Computed distance to the site's neighbours and change in volume per atom for a set of point defects in crystals that contain arsenic

The following table holds the distance to the site's neighbours and change in volume per atom of 10 point defects in crystals that contain arsenic. The values come from calculations in the unnamed code with r2SCAN.

| crystal | crystal structure | defect | mean distance to neighbours (Å) | change in volume (%) |
|---|---|---|---|---|
| InAs | zinc blende | Ti-doped, cell of 32 atoms | 2.5284 | -0.7 |
| Ga2InSbAs2 | Imm2 | 10% Si, −1% biaxial strain in the (001) plane | 2.4616 | 0.4 |
| Al4Ga2Sb5As | P3m1 | Mg-doped, cell of 48 atoms | 2.7398 | 0.5 |
| Mg2AsI | P3m1 | Al-doped, −0.75% biaxial strain in the (0001) plane, cell of 36 atoms | 2.4200 | 0.6 |
| Al6As | R-3m | 8.33% Ge | 2.6104 | 0.9 |
| AlAs | wurtzite | Te-doped, cell of 48 atoms | 2.6938 | 1.2 |
| Ga2In2Sb3As | R3m | Pb-doped, cell of 32 atoms | 2.8991 | 1.3 |
| MgCdSi2As4 | I-4 | Sn-doped, cell of 40 atoms | 2.6677 | 1.4 |
| Ga2In6As7P | Pm | Te-doped, cell of 32 atoms | 2.8876 | 2.6 |
| ZrPdAs | P-62m | Bi-doped, cell of 27 atoms | 2.8908 | 2.6 |

Across the table, the distance to the site's neighbours mostly increases with the change in volume per atom. Compared with Ti-doped InAs, Al-doped Mg2AsI has a larger change in volume per atom (0.6 % against -0.7 %) but a distance to the site's neighbours that is smaller (2.4200 Å against 2.5284 Å). This pair runs against the tendency.